The table below gives calculated density and volume per atom for 17 crystals that contain phosphorus, obtained with GFN1-xTB as implemented in tblite. Please note that the mean atomic mass is fixed by the formula alone and is not one of the calculated quantities.

| crystal | structure | density (g/cm³) | volume per atom (Å³) | mean atomic mass (u) |
|---|---|---|---|---|
| In6As4PN | Pm | 5.7 | 25.269 | 86.1 |
| Al2InAsP2 | Imm2 | 3.7 | 23.117 | 50.9 |
| Al7BP8 | R3m | 2.3 | 20.323 | 28.0 |
| In6SbAs3P2 | P31m | 5.4 | 28.336 | 91.4 |
| GaInP2 | Amm2 | 4.2 | 24.078 | 61.6 |
| Al5InAs3P3 | P1 | 3.5 | 22.164 | 47.3 |
| Al2Ga2As2PN | Pm | 4.1 | 19.853 | 48.5 |
| GaAlP2 | P-4m2 | 3.0 | 21.923 | 39.7 |
| GaInP2 | Pca2_1 | 4.3 | 24.015 | 61.6 |
| Al2Ga5As5P2 | R3m | 4.3 | 22.921 | 59.9 |
| Al3InAs3P | Cm | 4.2 | 22.525 | 56.4 |
| Ga5As3P2 | R3m | 4.5 | 23.337 | 63.5 |
| Al5Ga2As5P2 | R3m | 3.8 | 22.122 | 50.8 |
| Al2Ga3As4P | Cm | 4.3 | 22.750 | 59.4 |
| Al3In5AsP7 | Cm | 4.0 | 24.370 | 59.2 |
| AlGa2InP4 | Aem2 | 3.7 | 22.834 | 50.6 |
| Al3AsP2 | Pmn2_1 | 2.8 | 21.459 | 36.3 |

- There is a broad tendency for a higher density to go with a higher mean atomic mass.
- The trend does not hold for Al2Ga2As2PN and Al2InAsP2. Although Al2Ga2As2PN has the higher density of the two (4.1 g/cm³ versus 3.7 g/cm³), its mean atomic mass of 48.5 u is lower than that of Al2InAsP2 (50.9 u).
- A larger volume per atom explains why Al2InAsP2 is less dense than Al2Ga2As2PN despite its heavier atoms. The values are 23.117 Å³ for Al2InAsP2 and 19.853 Å³ for Al2Ga2As2PN.